Using CP2K and optB88-vdW, we obtained the density and volume per atom of 10 crystals of two elements, listed in the table that follows. The mean atomic mass in the table is not a calculated quantity. It follows directly from the chemical formula.

```
crystal  structure  density (g/cm³)  volume per atom (Å³)  mean atomic mass (u)
BN        P6_3/mmc            2.275                 9.056                 12.41
SiGe          P3m1            3.784                22.096                 50.36
AlAg        P4/mmm            6.435                17.398                 67.43
Cd3P2        Pn-3m            5.305                24.991                 79.84
HfS2        P6_3mc            5.955                22.549                 80.87
WSe3        P4/ncc            5.877                29.723                105.19
LaAs     rock salt            5.932                29.926                106.92
CdI2          P3m1            5.395                37.572                122.07
Ta5Nb         R-3m           14.693                18.792                166.28
PtW         P4/mmm           20.158                15.607                189.46
```

The density ranges from 2.275 g/cm³ for BN to 20.158 g/cm³ for PtW. Crystals with a higher mean atomic mass tend to have a higher density as well, though not necessarily without exceptions.

One departure concerns CdI2 and AlAg. With 122.07 u, CdI2 has a higher mean atomic mass than AlAg with 67.43 u, but its density is lower: 5.395 g/cm³ compared with 6.435 g/cm³. Comparing CdI2 with AlAg, the first has heavier atoms but still the lower density. This follows from the room its atoms occupy, 37.572 Å³ per atom rather than 17.398 Å³.